We start from a table of 7 crystals of space group R-3c that contain oxygen. The columns give the volume per atom and density, which were obtained from MACE-MPA-0 calculations run in MACE. The mean atomic mass needs no calculation of the electronic structure. The formula is enough to give it.

| crystal | volume per atom (Å³) | mean atomic mass (u) | density (g/cm³) |
|---|---|---|---|
| NiCO3 | 9.177 | 24 | 4.3 |
| ScMnO3 | 10.976 | 30 | 4.5 |
| ZnGeO3 | 11.588 | 37 | 5.3 |
| YMnO3 | 11.731 | 38 | 5.4 |
| LaCrO3 | 12.283 | 48 | 6.5 |
| LaMnO3 | 12.532 | 48 | 6.4 |
| NaSr3IrO6 | 14.518 | 52 | 6.0 |

If we sort by volume per atom, NaSr3IrO6 comes out on top with 14.518 Å³ and NiCO3 ends up last with 9.177 Å³. Comparing the columns, crystals with a higher mean atomic mass mostly have a larger volume per atom as well. The series ScMnO3 10.976 Å³, YMnO3 11.731 Å³, LaMnO3 12.532 Å³ changes only one element, moving down a group, and the volume per atom increases every time.